Using GPAW with PBE0@PBE, I calculated the maximum atomic spin moment and maximum gap near the Fermi level of 7 point defects in crystals that contain aluminium, and these are the values. All structures come from an earlier relaxation with r2SCAN.

```
crystal  crystal structure                                      defect  max. spin moment of an atom (μB)  max. gap near the Fermi level (eV)
NbAlO4                C2/m                                      25% Sn                             0.415                                 3.3
YAlO3                  R32                  Hf-doped, cell of 40 atoms                             0.366                                 4.8
LuAl3O6                 R3  Al vacancy (site 1 of 3), cell of 39 atoms                             0.300                                 5.3
Al2O3                  R-3                   P-doped, cell of 40 atoms                             0.277                                 2.8
AlGa2N3               Imm2                Ga vacancy, cell of 29 atoms                             0.233                                 1.8
AlN            zinc blende                Al vacancy, cell of 53 atoms                             0.225                                 1.8
AlBN2                 P3m1                  Ge-doped, cell of 36 atoms                             0.133                                 2.3
```

In general, where the maximum atomic spin moment is larger, the maximum gap near the Fermi level tends to be larger too. This does not hold for NbAlO4 with 25% Sn and the Al vacancy in LuAl3O6. With 0.415 μB against 0.300 μB, NbAlO4 with 25% Sn has the larger maximum atomic spin moment, yet its maximum gap near the Fermi level is smaller: 3.3 eV against 5.3 eV.